Data set: crystals of space group P2_1/c and their minimum direct gaps

Below are 13 crystals of space group P2_1/c. Their minimum direct gaps were computed at the r2SCAN level with VASP. Before these calculations, all structures had been relaxed with PBEsol. Note on the mass column: it comes from the formula alone, not from the calculations.

| crystal | mean atomic mass (u) | minimum direct gap (eV) |
|---|---|---|
| ZrHfS4 | 66 | 0.7 |
| ZrSe2 | 83 | 0.8 |
| ZrS2 | 52 | 1.2 |
| OsSbSe | 130 | 1.5 |
| BaGa2As2 | 85 | 1.6 |
| BaSnS2 | 80 | 2.1 |
| WTeO6 | 51 | 2.3 |
| NbAlO4 | 31 | 2.6 |
| BaLa2ZrO6 | 60 | 2.8 |
| CaLa2TiO6 | 46 | 3.8 |
| YScAl2O6 | 28 | 4.0 |
| ZrO2 | 41 | 4.2 |
| Na3ScF6 | 23 | 7.9 |

- Compare any two crystals in the table. In most cases, the one with the larger minimum direct gap has the lower mean atomic mass.
- An exception to the trend: OsSbSe has a larger minimum direct gap than ZrHfS4 (1.5 eV against 0.7 eV), but a higher mean atomic mass (130 u against 66 u).
- Next, compare BaSnS2 with ZrS2. This comparison also goes against the tendency. The minimum direct gap is 2.1 eV for BaSnS2 and 1.2 eV for ZrS2, so the minimum direct gap of BaSnS2 is larger. The mean atomic mass is 80 u for BaSnS2 and 52 u for ZrS2. Thus the mean atomic mass of BaSnS2 is higher than that of ZrS2.